**Mean nearest-neighbour distance and minimum direct gap of films with (001) faces**

The table below gathers 7 films with (001) faces and gives their mean nearest-neighbour distance and minimum direct gap, all calculated with vdW-DF-C09 in SIESTA 5.4.2.

| crystal | crystal structure | film | mean nearest-neighbour distance (Å) | minimum direct gap (eV) |
|---|---|---|---|---|
| CsCl(001) | rock salt | 10.3 Å | 3.39 | 5.2 |
| Cs2RbBr3(001) | – | 10 Å, Cs at the surface | 3.41 | 4.8 |
| RbBr(001) | – | 10 Å, Rb at the surface | 3.38 | 4.6 |
| NaClO3(001) | P2_1/m | 12.4 Å | 1.73 | 4.6 |
| RbK2Br3(001) | – | 10 Å, K at the surface | 3.31 | 4.6 |
| RbAg2Br3(001) | – | 10 Å, Ag at the surface | 2.97 | 1.6 |
| LiBeAs(001) | P4/nmm | 12.1 Å | 2.45 | 1.3 |

The largest mean nearest-neighbour distance in the table belongs to Cs2RbBr3(001), at 3.41 Å, while NaClO3(001) sits at the other end with 1.73 Å. In most cases, the crystals with the larger minimum direct gap are also the ones with the larger mean nearest-neighbour distance. NaClO3(001) and RbAg2Br3(001) go against the tendency: NaClO3(001) has the larger minimum direct gap of the two (4.6 eV against 1.6 eV), while its mean nearest-neighbour distance is smaller (1.73 Å against 2.97 Å).